Here are 10 crystals of space group P-4m2 with their lattice parameter a and lattice thermal conductivity at 300 K. The values come from PET-OMAD-S+D3(BJ) calculations run in UPET 0.3.1.

| crystal | a (Å) | lattice thermal conductivity at 300 K (W/(m K)) |
|---|---|---|
| MgCdTe2 | 4.5236 | 4 |
| InAlSb2 | 4.4164 | 11 |
| Al5GaSb6 | 4.2988 | 29 |
| GaAlSb2 | 4.2875 | 31 |
| AlInAs2 | 4.1115 | 16 |
| Al2SbP | 4.0581 | 31 |
| Al5GaAs6 | 3.9767 | 35 |
| AlInP2 | 3.9669 | 32 |
| Al5GaP6 | 3.8327 | 41 |
| B2SbAs | 3.5001 | 189 |

The lattice thermal conductivity at 300 K runs from 4 W/(m K) for MgCdTe2 up to 189 W/(m K) for B2SbAs. As a rule, though with exceptions, the lattice thermal conductivity at 300 K is lower where the lattice parameter a is larger. Compare Al5GaSb6 and AlInAs2: Al5GaSb6 has a lattice parameter a of 4.2988 Å and AlInAs2 one of 4.1115 Å, so Al5GaSb6 has the larger lattice parameter a. Its lattice thermal conductivity at 300 K is higher, though: 29 W/(m K) for Al5GaSb6, 16 W/(m K) for AlInAs2.